This entry covers 10 bismuth-doped crystals. Their substitution energy, distance to the site's neighbours and change in volume per atom were calculated with SevenNet-l3i5, using SevenNet.

| crystal | crystal structure | defect | substitution energy (eV) | mean distance to neighbours (Å) | change in volume (%) |
|---|---|---|---|---|---|
| SiGe2Sn3N8 | Imm2 | Bi-doped, cell of 28 atoms | 2.7 | 2.3350 | 4.123 |
| Ti | P6/mmm | Bi-doped, cell of 36 atoms | -0.7 | 2.9539 | 1.908 |
| NaAlTeS | Pmm2 | Bi-doped, cell of 32 atoms | 1.2 | 2.7302 | 0.108 |
| BeCdTeSe | P3m1 | Bi-doped, cell of 36 atoms | 2.4 | 2.5264 | 1.487 |
| Ag2GeS3 | Cmc2_1 | Bi-doped, cell of 36 atoms | 0.8 | 2.6598 | 2.455 |
| ZrHfGe2O8 | I-4 | Bi-doped, cell of 24 atoms | 3.2 | 2.1373 | 5.899 |
| ZnCd2HgTe4 | P3m1 | Bi-doped, cell of 32 atoms | 0.8 | 2.8423 | 0.424 |
| Ti3NbO8 | Pmm2 | Bi-doped, cell of 24 atoms | 4.6 | 2.2933 | 4.411 |
| Mg2SiO4 | P-3m1 | Bi-doped, cell of 42 atoms | 7.3 | 2.1335 | 3.576 |
| Hf3N4 | I-43d | Bi-doped, cell of 28 atoms | 7.0 | 2.4624 | 3.608 |

The substitution energy ranges from -0.7 eV for Bi-doped Ti to 7.3 eV for Bi-doped Mg2SiO4. Sorting by substitution energy roughly sorts by distance to the site's neighbours in the opposite direction. The match is not exact. Bi-doped Hf3N4 and Bi-doped ZrHfGe2O8 do not fit the tendency. The substitution energy is 7.0 eV for Bi-doped Hf3N4 and 3.2 eV for Bi-doped ZrHfGe2O8. The distance to the site's neighbours is 2.4624 Å for Bi-doped Hf3N4 and 2.1373 Å for Bi-doped ZrHfGe2O8, so the distance to the site's neighbours of Bi-doped Hf3N4 is larger. Defect energies refer to neutral defects. The reference for added or removed atoms is the pure elements.